The table below lists the change in volume per atom, maximum atomic spin moment and gap between filled and empty levels of 15 chromium-doped crystals, as I calculated them with PBEsol in the unnamed plane-wave code.

```
crystal,crystal structure,defect,change in volume (%),max. spin moment of an atom (μB),gap between filled and empty levels (eV)
CaF2,fluorite,"Cr-doped, cell of 24 atoms",-0.84,3.352,0.89
ZnSnP2,I-42d,"Cr-doped, cell of 32 atoms",-2.19,1.937,0.32
CaV2O5,Pmmn,"Cr-doped, cell of 32 atoms",-0.37,1.905,0.00
ZnS,P6_3mc,"Cr-doped, cell of 36 atoms",0.25,3.263,0.00
SiO2,P4_2/mnm,"Cr-doped, cell of 48 atoms",1.14,1.705,0.08
ZnTe,zinc blende,"Cr-doped, cell of 32 atoms",0.31,3.606,0.00
MgMn4O6,P-1,"Cr-doped, cell of 33 atoms",-1.77,3.605,0.39
PbTiO3,P4mm,"Cr-doped, cell of 40 atoms",-1.72,1.560,0.00
SnO2,P4_2/mnm,"Cr-doped, cell of 24 atoms",-2.89,1.768,0.02
GaP,zinc blende,"Cr-doped, cell of 54 atoms",-0.18,2.580,0.00
MnGa2Se4,I-4,"Cr-doped, cell of 35 atoms",0.32,4.192,0.05
CuInS2,I-42d,"Cr-doped, cell of 40 atoms",0.97,3.591,0.00
NiMoO4,P2/c,"Cr-doped, cell of 24 atoms",-0.07,2.325,0.00
BiFeO3,R3c,"Cr-doped, cell of 30 atoms",-0.60,3.591,0.46
Al2O3,R-3c,"Cr-doped, cell of 40 atoms",0.77,2.473,2.63
```

I see no clear relation between the change in volume per atom and the gap between filled and empty levels in this table.